**Crystals of three elements: reflectance at 589 nm and extinction coefficient at 589 nm**

For 6 crystals of three elements, we calculated reflectance at 589 nm and extinction coefficient at 589 nm with MVS, using VASP 6.6.1. The results are given in the following table. Before these calculations, all structures were relaxed with r2SCAN+rVV10.

```
crystal,reflectance at 589 nm (%),extinction coefficient at 589 nm
GeSnO3 (R-3),12.68,0.00
PdGeO3 (C2/m),15.71,0.20
SnPb5O8 (P-1),17.00,0.00
GePb5O8 (P-1),18.91,0.00
PdGeS3 (C2/m),30.35,0.51
PdGeTe3 (C2/m),45.47,2.17
```

The extinction coefficient at 589 nm and the reflectance at 589 nm tend to rise together: a higher extinction coefficient at 589 nm usually comes with a higher reflectance at 589 nm. Against this trend, PdGeO3 has a higher extinction coefficient at 589 nm than GePb5O8 (0.20 versus 0.00), and still the reflectance at 589 nm of PdGeO3 is lower: 15.71 % against 18.91 %. If the table is split into the 3 crystals that contain palladium and the remainder, the mean extinction coefficient at 589 nm is 0.96 in the first group and 0.00 in the second.